## Calculated electronic permittivity, band gap and mean nearest-neighbour distance for crystals that contain strontium

The workflow computed electronic permittivity, band gap and mean nearest-neighbour distance for 6 crystals that contain strontium. It used r2SCAN as the method and the unnamed code as the program. The results are collected in the following table. The chemical formula alone gives the mean atomic mass. It is listed for reference, not as a calculated result.

```
crystal             electronic relative permittivity  band gap (eV)  mean nearest-neighbour distance (Å)  mean atomic mass (u)
SrCl2 (rutile)                                  2.46            6.0                                 2.89                    53
Sr3V2O8 (R-3m)                                  3.59            4.1                                 1.88                    38
Sr2NbGaO6 (Fm-3m)                               4.38            3.8                                 2.14                    43
Ba2SrCaO8 (Immm)                                3.27            3.2                                 1.86                    44
SrMgTi2O6 (Fm-3m)                               5.62            2.4                                 2.09                    30
BaSrZrPdO6 (F-43m)                              6.10            1.6                                 2.18                    52
```

The band gap ranges from 1.6 eV for BaSrZrPdO6 to 6.0 eV for SrCl2. Sorting by band gap gives a rough picture of the electronic permittivity. Crystals with a larger band gap mostly have a lower electronic permittivity. Sr3V2O8 and Ba2SrCaO8 are an example of an exception. Although the band gap of Sr3V2O8 is larger, at 4.1 eV against 3.2 eV, its electronic permittivity is higher, at 3.59 against 3.27.